For 11 crystals that contain cobalt the calculated maximum atomic spin moment and formation energy are given below. The calculations used PBEsol and were run in GPAW 26.7.0. The mean atomic mass is fixed by the formula and is not an output of the calculations.

\begin{tabular}{lrrrr}
\hline
crystal & structure & mean atomic mass (u) & max. spin moment of an atom (μB) & formation energy (eV/atom) \\
\hline
Fe3CoNiPd & P4mm & 65.3 & 2.8 & 0.01 \\
MnCoSi & Pnma & 47.3 & 2.6 & -0.46 \\
FeCo2Ni & P-6m2 & 58.1 & 2.2 & 0.04 \\
Co5Pd2 & C2/m & 72.5 & 1.8 & 0.06 \\
Co6NiAg & P-6m2 & 65.0 & 1.8 & 0.18 \\
Co7Pd2Sn3 & P3m1 & 81.8 & 1.7 & 0.01 \\
Co5Cu3 & R-3m & 60.7 & 1.6 & 0.15 \\
Co2Ru & P-3m1 & 73.0 & 1.4 & 0.18 \\
Co3NiH4 & Pm-3m & 29.9 & 1.0 & -0.05 \\
Hf2Co12P7 & P-6 & 61.0 & 0.6 & -0.86 \\
CoSi2 & P6/mmm & 38.4 & 0.3 & 0.24 \\
\hline
\end{tabular}

Maximum atomic spin moment and mean atomic mass do not appear to be connected in any clear way here.